### Single layers that contain sulfur: density of states near the Fermi level and mean nearest-neighbour distance

The table below lists density of states near the Fermi level and mean nearest-neighbour distance for 11 single layers that contain sulfur. All values were calculated with vdW-DF-C09 in SIESTA.

```
crystal  DOS within 0.2 eV of the Fermi level (states/eV per atom)  mean nearest-neighbour distance (Å)
NbTeS                                                        1.164                               2.5850
Zr3SnS8                                                      0.068                               2.5674
NbSn3S8                                                      0.353                               2.5366
TaSeS                                                        0.815                               2.5153
ReSeS                                                        0.441                               2.4371
NbMoS4                                                       0.508                               2.4268
Mo3SnS8                                                      0.451                               2.4198
TaWMoS6                                                      0.351                               2.4180
NbWMoS6                                                      0.378                               2.4169
VWMoS6                                                       0.463                               2.3804
LuVS6                                                        0.286                               2.2933
```

I see no clear relation between density of states near the Fermi level and mean nearest-neighbour distance in this table. NbTeS comes out with the largest mean nearest-neighbour distance, 2.5850 Å. At the other end is LuVS6, with 2.2933 Å.